## Shear modulus, formation energy and longitudinal speed of sound of crystals that contain tellurium

The table below lists the shear modulus, formation energy and longitudinal speed of sound of 10 crystals that contain tellurium, as calculated with PBE in VASP.

| crystal | shear modulus (GPa) | formation energy (eV/atom) | longitudinal speed of sound (km/s) |
|---|---|---|---|
| HfSnTe2Se2 (C2) | 4.9 | -0.450 | 1.682 |
| Cs2Na2TeS (P2_1/m) | 8.3 | -1.034 | 2.747 |
| K6ZnTe4 (P6_3mc) | 7.6 | -0.964 | 2.896 |
| CdPbTe2 (R-3m) | 17.5 | -0.341 | 2.974 |
| MgCdHg2Te3S (Pm) | 13.1 | -0.417 | 3.019 |
| InTe (NiAs type) | 20.6 | -0.284 | 3.216 |
| ZnHg2TeS2 (Imm2) | 18.0 | -0.287 | 3.304 |
| GeTe (R3m) | 23.9 | -0.093 | 3.304 |
| Pb4TeS3 (Pm-3m) | 27.4 | -0.444 | 3.365 |
| Cd4TeSeS2 (Pm) | 15.4 | -0.554 | 3.604 |

Across the table, crystals with a higher shear modulus mostly have a higher formation energy as well, although the link is not strict. Not every pair fits the tendency. The shear modulus of Pb4TeS3 (27.4 GPa) is higher than that of ZnHg2TeS2 (18.0 GPa), but the formation energy of Pb4TeS3, -0.444 eV/atom, is lower than the -0.287 eV/atom found for ZnHg2TeS2.

The tendency is broken by Cs2Na2TeS and HfSnTe2Se2 as well, since Cs2Na2TeS has the higher shear modulus (8.3 GPa against 4.9 GPa) while its formation energy, -1.034 eV/atom, is lower than the -0.450 eV/atom of HfSnTe2Se2. Of the crystals in the table, GeTe has the highest formation energy, at -0.093 eV/atom, and Cs2Na2TeS the lowest formation energy, at -1.034 eV/atom.